Listed are 9 tin-doped crystals that contain phosphorus together with their change in volume per atom and distance to the site's neighbours. The numbers come from calculations with PBEsol, run in VASP 6.6.1.

\begin{tabular}{lrrrr}
\hline
crystal & crystal structure & defect & change in volume (\%) & mean distance to neighbours (Å) \\
\hline
TaNbP4 & Cm & Sn-doped, cell of 36 atoms & 1.4 & 2.8822 \\
In6Sb5P & Pm & Sn-doped, cell of 24 atoms & -0.1 & 2.7960 \\
Ga2In4As5P & P3m1 & Sn-doped, cell of 36 atoms & 1.2 & 2.7336 \\
In4SbAsP2 & P-42m & Sn-doped, cell of 32 atoms & 0.0 & 2.7203 \\
Ta2Nb2AsP3 & C2 & Sn-doped, cell of 32 atoms & 1.4 & 2.6659 \\
GaIn2AsP2 & Imm2 & Sn-doped, cell of 30 atoms & 2.5 & 2.6393 \\
GaBAsP & R3m & Sn-doped, −1.2\% biaxial strain in the (0001) plane, cell of 28 atoms & 1.5 & 2.4656 \\
TlPbPS4 & Pnma & Sn-doped, cell of 28 atoms & 1.4 & 2.3951 \\
AlGa5PN5 & R3 & Sn-doped, cell of 24 atoms & 3.2 & 2.2248 \\
\hline
\end{tabular}

The distance to the site's neighbours spans a range from 2.2248 Å for Sn-doped AlGa5PN5 up to 2.8822 Å for Sn-doped TaNbP4, which mark the smallest and largest values in the set. There is a general tendency for a larger change in volume per atom to go with a smaller distance to the site's neighbours. Do not expect it to hold for every pair. Sn-doped TaNbP4 runs against this trend. Its change in volume per atom is larger than that of Sn-doped In4SbAsP2 (1.4 % against 0.0 %), yet its distance to the site's neighbours is larger (2.8822 Å against 2.7203 Å). The 4 crystals that contain indium have a mean distance to the site's neighbours of 2.7223 Å. The others average 2.5267 Å.